## Electron affinity and minimum direct gap of films with (100) faces: calculated values

Listed below are 6 films with (100) faces with their electron affinity and minimum direct gap. These are calculated values, obtained with rVV10 in VASP. All structures had first been relaxed with PBE, and the calculations were made on those.

\begin{tabular}{lrrrr}
\hline
crystal & crystal structure & film & electron affinity (eV) & minimum direct gap (eV) \\
\hline
HfO2(100) & P4\_2/nmc & 5.4 Å & 2.6 & 2.38 \\
LaCuSeO(100) & P4/nmm & 4.1 Å & 3.2 & 0.92 \\
Sc2GeTe2Se2(100) & Imm2 & 8.6 Å & 4.2 & 0.58 \\
Al2GaInN4(100) & I-4 & 11.5 Å & 4.6 & 0.53 \\
TiO2(100) & – & 14 Å, O at the surface & 5.6 & 2.18 \\
In2SeS2(100) & C2 & 19.8 Å & 5.7 & 0.35 \\
\hline
\end{tabular}

Of the crystals in the table, HfO2(100) has the largest minimum direct gap, at 2.38 eV, and In2SeS2(100) has the smallest minimum direct gap, at 0.35 eV. The electron affinity and the minimum direct gap tend to move in opposite directions: crystals with a larger electron affinity mostly show a smaller minimum direct gap. This does not hold for TiO2(100) and Sc2GeTe2Se2(100). The electron affinity of TiO2(100) is larger, at 5.6 eV against 4.2 eV, but its minimum direct gap is larger, at 2.18 eV against 0.58 eV. Taking separately the 3 crystals that contain oxygen, I find a mean minimum direct gap of 1.83 eV, compared with 0.49 eV for the other crystals. TiO2(100) and In2SeS2(100) have nearly the same electron affinity (5.6 eV and 5.7 eV) but clearly different values of minimum direct gap (2.18 eV and 0.35 eV).